## Calculated minimum direct gaps of crystals of four elements

The following 11 crystals of four elements were calculated with HSE03 in VASP 6.6.1, and the table gives their minimum direct gaps. The crystal structures had been relaxed with PBEsol before these calculations. The mean atomic mass is not a calculated quantity. It follows directly from the chemical formula.

```
crystal             minimum direct gap (eV)  mean atomic mass (u)
Hf2TiSiO8 (I-4m2)                       5.3                  46.7
TiSnPb2O6 (I4mm)                        3.6                  67.7
ScAlCu2O4 (P2/m)                        3.2                  32.9
YAl2GaN4 (Pmmm)                         3.1                  33.6
TiSnPb2O6 (P4mm)                        3.1                  67.7
TaAg3Te2Se2 (Cmm2)                      2.3                 114.7
TaCdSbO6 (F-43m)                        1.6                  56.8
La4MgP4O (P-43m)                        0.5                  72.0
Al2Ga5SbAs6 (R3m)                       0.4                  69.6
GaIn5As5P (P3m1)                        0.3                  87.5
Al3In2Sb2As3 (R3m)                      0.2                  77.9
```

There is a tendency for the mean atomic mass to be lower in crystals whose minimum direct gap is larger, with some exceptions. TaAg3Te2Se2 and Al2Ga5SbAs6 do not follow this tendency. TaAg3Te2Se2 has the larger minimum direct gap (2.3 eV against 0.4 eV), but its mean atomic mass (114.7 u) is higher than that of Al2Ga5SbAs6 (69.6 u).

Another case: with minimum direct gap values of 3.6 eV for TiSnPb2O6 (I4mm) and 3.1 eV for YAl2GaN4, TiSnPb2O6 (I4mm) has the larger minimum direct gap, while its mean atomic mass of 67.7 u is higher than the value of 33.6 u found for YAl2GaN4. Of the crystals listed, Hf2TiSiO8 has the largest minimum direct gap, at 5.3 eV, and Al3In2Sb2As3 the smallest, at 0.2 eV.